### Computed values of density of states near the Fermi level and defect formation energy for point defects in crystals that contain rhenium

Calculations with r2SCAN in GPAW 26.7.0 were carried out for 7 point defects in crystals that contain rhenium, and the resulting density of states near the Fermi level and defect formation energy are tabulated below.

```
crystal    crystal structure                                               defect  DOS within 0.4 eV of the Fermi level (states/eV per atom)  defect formation energy (eV)
RuReB4                 P-6m2                     C interstitial, cell of 25 atoms                                                      0.221                          5.32
ReWO6                   Cmmm            O vacancy (site 2 of 6), cell of 23 atoms                                                      0.311                          4.22
ReMoTe2S2               Imm2                    Te interstitial, cell of 25 atoms                                                      0.316                          3.93
TaReTe2S2               Imm2  S vacancy (next to 2 Re and 1 Ta), cell of 23 atoms                                                      0.504                          3.90
IrRe3                 I4/mmm                         Ir vacancy, cell of 31 atoms                                                      0.731                          3.22
ReMo3                 P4/mmm          Mo vacancy (next to 8 Mo), cell of 31 atoms                                                      0.773                          2.32
TiTaRe2              Heusler                  Ti-on-Ta antisite, cell of 32 atoms                                                      0.546                          0.23
```

Of the crystals listed, the C interstitial in RuReB4 has the highest defect formation energy (5.32 eV), while the Ti-on-Ta antisite in TiTaRe2 has the lowest defect formation energy (0.23 eV). As a rule, though not without exceptions, the density of states near the Fermi level is lower for those crystals whose defect formation energy is higher. Exceptions do occur. For the Ir vacancy in IrRe3, a defect formation energy of 3.22 eV is found together with a density of states near the Fermi level of 0.731 states/eV per atom, and for the Ti-on-Ta antisite in TiTaRe2, a defect formation energy of 0.23 eV together with a density of states near the Fermi level of 0.546 states/eV per atom. Thus the Ir vacancy in IrRe3 has the higher defect formation energy, but its density of states near the Fermi level is higher.